A look at the mean nearest-neighbour distance and bulk modulus of crystals of four elements

The table below lists the mean nearest-neighbour distance and bulk modulus of 11 crystals of four elements. I calculated all values with PET-OMAD-S in UPET.

| crystal | mean nearest-neighbour distance (Å) | bulk modulus (GPa) |
|---|---|---|
| TaWSi2C4 (I-4) | 1.938 | 213 |
| Al3Ga3SbN5 (Cm) | 1.960 | 127 |
| TiRuMo2C2 (Imm2) | 2.031 | 229 |
| Al4SbAsN2 (P-42m) | 2.098 | 101 |
| Si3Ge3SnC (Pmm2) | 2.178 | 85 |
| ZrSi3Ge3C (P3m1) | 2.229 | 93 |
| Zr2NbCN2 (P3m1) | 2.237 | 247 |
| Al3Ga2In2As7 (I-4m2) | 2.487 | 62 |
| GeSn3Se2S6 (C2/m) | 2.515 | 41 |
| CaLaCu4Ge4 (C2/m) | 2.568 | 88 |
| Al2GaInSb4 (Pmm2) | 2.673 | 48 |

Of all the crystals in the table, Zr2NbCN2 has the highest bulk modulus, 247 GPa. The lowest bulk modulus, 41 GPa, belongs to GeSn3Se2S6. I see a general tendency for the mean nearest-neighbour distance to be smaller when the bulk modulus is higher. It is a tendency, not a law. The tendency does not hold for Zr2NbCN2 compared with Al3Ga3SbN5. Although the bulk modulus of Zr2NbCN2 is higher (247 GPa against 127 GPa), its mean nearest-neighbour distance, 2.237 Å, is larger than the 1.960 Å of Al3Ga3SbN5. Whether each of these crystals can be made is not something these calculations reveal, and some of them are known only on paper.